## Comparing band gap, density and lattice parameter a in crystals of space group Fmm2 that contain phosphorus

This table collects calculated values for 10 crystals of space group Fmm2 that contain phosphorus. The properties shown are band gap, density and lattice parameter a, and every value comes from r2SCAN calculations in the unnamed code.

| crystal | band gap (eV) | density (g/cm³) | a (Å) |
|---|---|---|---|
| AlB3As2P2 | 0.895 | 3.82 | 6.9185 |
| Al3BAs2P2 | 1.276 | 3.29 | 7.5630 |
| Al2Ga2AsP3 | 1.734 | 3.57 | 7.8042 |
| Ga3InAs2P2 | 1.141 | 4.89 | 8.0077 |
| AlGaIn2As2P2 | 1.186 | 4.62 | 8.1332 |
| Al6Ag2As3PTe4 | 1.086 | 4.52 | 8.2310 |
| GaIn3As2P2 | 0.679 | 5.08 | 8.3201 |
| Li3PSe2S2 | 2.201 | 2.70 | 8.8044 |
| Na3PSe2S2 | 2.004 | 2.91 | 9.6003 |
| K3PSe2S2 | 2.540 | 2.61 | 10.0522 |

In this table, a higher density mostly comes with a smaller band gap. We should read this as a tendency, since not every pair of crystals follows it. One exception is given by Ga3InAs2P2 and AlB3As2P2, with values of density of 4.89 g/cm³ and 3.82 g/cm³ and values of band gap of 1.141 eV and 0.895 eV. Here the crystal with the higher density, Ga3InAs2P2, has the larger band gap. We might expect a steady trend when one element moves down its group. In Li3PSe2S2 2.201 eV, Na3PSe2S2 2.004 eV, K3PSe2S2 2.540 eV, however, the band gap goes up at some steps and down at others. The 3 crystals that contain sulfur have a mean band gap of 2.248 eV, while the rest have a mean of 1.142 eV. The crystal with the largest band gap is K3PSe2S2 (2.540 eV), and the one with the smallest band gap is GaIn3As2P2 (0.679 eV).